The following table presents the density of states near the Fermi level and formation energy of 14 crystals of space group Pmm2, as calculated with PBE using VASP 6.6.1. The mean atomic mass follows from the formula of each compound and is included for reference, not as a calculated result.

```
crystal      DOS within 0.2 eV of the Fermi level (states/eV per atom)  formation energy (eV/atom)  mean atomic mass (u)
YHf2Ta                                                             1.0                      0.2214                156.71
Hg4PTe2Br                                                          0.0                     -0.1498                146.05
InAg6Bi                                                            0.3                      0.0010                121.38
In2CuAg4Au                                                         0.3                     -0.0421                115.20
CoAg2Sn                                                            0.7                      0.1974                 98.35
In3Ni2Cu2Sn                                                        0.5                     -0.0211                 88.46
TaVP2                                                              0.3                     -0.8522                 73.46
In2B2SbAs2P                                                        0.1                      0.2538                 69.23
WMo3C4                                                             0.2                     -0.1926                 64.97
RbTiSeO                                                            0.4                     -1.5490                 57.08
ZrTiMo2Si4                                                         0.6                     -0.3385                 55.42
Li3Al2Pd3                                                          0.4                     -0.5116                 49.26
SiGe2C                                                             0.2                      0.3977                 46.34
NbCrN2                                                             0.5                     -0.6770                 43.23
```

No evident connection between the density of states near the Fermi level and the formation energy can be discerned in these data. Taken as a group, the 3 crystals that contain phosphorus reach a mean density of states near the Fermi level of 0.1 states/eV per atom. The mean for the rest of the table is 0.5 states/eV per atom. These calculations make no statement about whether the crystals can all be obtained, and certain of them are known only as computed structures.